Change in volume per atom and distance to the site's neighbours in a set of point defects in crystals that contain ruthenium

Each row is one of 13 point defects in crystals that contain ruthenium. The change in volume per atom and distance to the site's neighbours come from calculations with CHGNet 0.3.0. The program was the chgnet package.

```
crystal       crystal structure                                           defect  change in volume (%)  mean distance to neighbours (Å)
RuS2                       Pnnm                       Mn-doped, cell of 24 atoms                 -0.81                             2.31
AlRu                  CsCl type                                         6.25% Sb                  1.60                             2.64
LiGa4Ru                  P4/mmm                       Mn-doped, cell of 24 atoms                 -0.77                             2.57
Ba2Sr2RuMoO8               Amm2                        Y-doped, cell of 42 atoms                 -0.58                             2.62
Pt2Ru3                   I4/mmm  25% Pd, −0.8% biaxial strain in the (001) plane                 -0.07                             2.81
Ru2SbP                   Pmn2_1                                         12.5% Se                  0.33                             2.67
NbRuB                     P-62m                                          11.1% S                  1.51                             2.59
Co3RuSi4                     R3                       Zn-doped, cell of 32 atoms                  1.75                             2.65
RuO2                     rutile                                          6.25% F                  1.11                             2.11
IrRu                    WC type                                         8.33% Fe                 -0.68                             2.68
Al2Ru                      Fddd                                         6.25% Mn                 -0.07                             2.66
LiCrRu2                 Heusler                       Ir-doped, cell of 32 atoms                 -0.01                             2.55
TaMnAlRu                  F-43m                                           25% Cu                  0.44                             2.66
```

These crystals show no clear relation between distance to the site's neighbours and change in volume per atom. Compare IrRu with 8.33% Fe and TaMnAlRu with 25% Cu. The distance to the site's neighbours is nearly equal, 2.68 Å against 2.66 Å, but the change in volume per atom is not: -0.68 % for IrRu with 8.33% Fe, 0.44 % for TaMnAlRu with 25% Cu. Zn-doped Co3RuSi4 has the largest change in volume per atom in the table, at 1.75 %. Mn-doped RuS2 has the smallest change in volume per atom, at -0.81 %.